### Lattice parameter b, density and effective electron mass in a set of crystals of space group P-1

The following table gives the lattice parameter b, density and effective electron mass for 7 crystals of space group P-1. The values are results of PBE+D3(BJ) calculations run in GPAW.

| crystal | b (Å) | density (g/cm³) | electron mass (mₑ) |
|---|---|---|---|
| Sn3Se4S2 | 6.54 | 5.546 | 0.298 |
| NbSe2Br2 | 6.70 | 5.383 | 1.198 |
| Sn3Se2S4 | 6.44 | 5.043 | 0.346 |
| LiAgAu2Cl8 | 6.39 | 4.703 | 1.100 |
| BiPF10 | 5.32 | 3.997 | 1.694 |
| SbPF10 | 5.43 | 3.363 | 1.246 |
| AsPF10 | 5.38 | 3.049 | 1.547 |

- In general, the effective electron mass is smaller where the lattice parameter b is larger.
- A counterexample is provided by NbSe2Br2 and Sn3Se2S4. The former has the larger lattice parameter b, 6.70 Å as opposed to 6.44 Å, but the larger effective electron mass, 1.198 mₑ as opposed to 0.346 mₑ.
- Taken as a group, the 3 crystals that contain selenium have a mean effective electron mass of 0.614 mₑ, against 1.397 mₑ for the rest of the table.
- Along the series AsPF10 1.547 mₑ, SbPF10 1.246 mₑ, BiPF10 1.694 mₑ, in which a single element is replaced by the next one down its group, the effective electron mass does not change monotonically.